Calculation setup: PBE+D3(BJ), code VASP. The table gives maximum shift of a host atom and maximum gap near the Fermi level for 12 point defects in crystals that contain sulfur.

```
crystal,crystal structure,defect,max. shift of a host atom (Å),max. gap near the Fermi level (eV)
WMoS4,P-6m2,"Mo-on-W antisite, cell of 24 atoms",0.01,0.801
ZrHf2S6,R-3,"Zr-on-Hf antisite, cell of 36 atoms",0.02,0.751
MoSeS,P-6m2,"Se-on-Mo antisite (next to 6 S), +0.8% biaxial strain in the (0001) plane, cell of 24 atoms",0.13,0.337
Hf2TiS6,C2/m,"Cu interstitial, cell of 28 atoms",0.14,0.329
Mo2TeS3,P3m1,"Cu interstitial, cell of 25 atoms",0.22,0.281
PtSnSeS3,P3m1,"Se vacancy, cell of 23 atoms",0.62,0.504
Ga2In2TeSeS2,P31m,"Ga vacancy (site 4 of 4), cell of 23 atoms",0.63,0.940
Sn4Se3S5,P3m1,"S vacancy (site 1 of 5), cell of 35 atoms",0.65,0.608
MoS2,P6_3/mmc,"S interstitial, cell of 25 atoms",0.96,0.474
GaInSeS,P-3m1,"Ga vacancy, cell of 31 atoms",1.21,0.331
Ga8Se7S,P1,"Ga vacancy (site 1 of 8), cell of 31 atoms",1.33,0.813
InS,P-6m2,"In vacancy (site 1 of 2), cell of 31 atoms",1.52,0.807
```

I see no consistent connection between maximum gap near the Fermi level and maximum shift of a host atom in these data. Mean maximum shift of a host atom: 1.12 Å for the 3 crystals that contain indium, 0.45 Å for the remaining ones. The maximum shift of a host atom of the In vacancy in InS is the largest in the set (1.52 Å), and that of the Mo-on-W antisite in WMoS4 is the smallest (0.01 Å).